## Calculated band gap, density, mean nearest-neighbour distance and basal-plane lattice thermal conductivity at 300 K for crystals that contain beryllium

This table holds the calculated band gap, density, mean nearest-neighbour distance and basal-plane lattice thermal conductivity at 300 K of 7 crystals that contain beryllium. The calculations were done in VASP at the r2SCAN level.

<table>
<tr><th>crystal</th><th>structure</th><th>band gap (eV)</th><th>density (g/cm³)</th><th>mean nearest-neighbour distance (Å)</th><th>basal-plane lattice thermal conductivity at 300 K (W/(m K))</th></tr>
<tr><td>NaBeP</td><td>P6_3/mmc</td><td>1.791</td><td>2.05</td><td>2.428</td><td>22.3</td></tr>
<tr><td>BeO</td><td>wurtzite</td><td>8.523</td><td>3.02</td><td>1.645</td><td>348.3</td></tr>
<tr><td>Zn2BeS3</td><td>R3m</td><td>3.440</td><td>3.66</td><td>2.216</td><td>19.2</td></tr>
<tr><td>NaBeSb</td><td>P6_3/mmc</td><td>1.204</td><td>3.68</td><td>2.713</td><td>10.5</td></tr>
<tr><td>Be4Te3Se</td><td>P-4m2</td><td>2.303</td><td>4.85</td><td>2.385</td><td>44.9</td></tr>
<tr><td>BeCdSe2</td><td>P-4m2</td><td>2.031</td><td>5.15</td><td>2.374</td><td>11.9</td></tr>
<tr><td>NaBeBi</td><td>P6_3/mmc</td><td>1.087</td><td>5.41</td><td>2.775</td><td>7.7</td></tr>
</table>

Looking at the band gap column, the values range from 1.087 eV for NaBeBi up to 8.523 eV for BeO. On the whole, a larger band gap tends to come with a smaller mean nearest-neighbour distance. An exception: Be4Te3Se has a band gap of 2.303 eV and BeCdSe2 one of 2.031 eV, so the band gap of Be4Te3Se is larger. Even so, the mean nearest-neighbour distance of Be4Te3Se (2.385 Å) is larger than that of BeCdSe2 (2.374 Å). The 3 crystals that contain sodium have a mean band gap of 1.361 eV, while the others average 4.074 eV.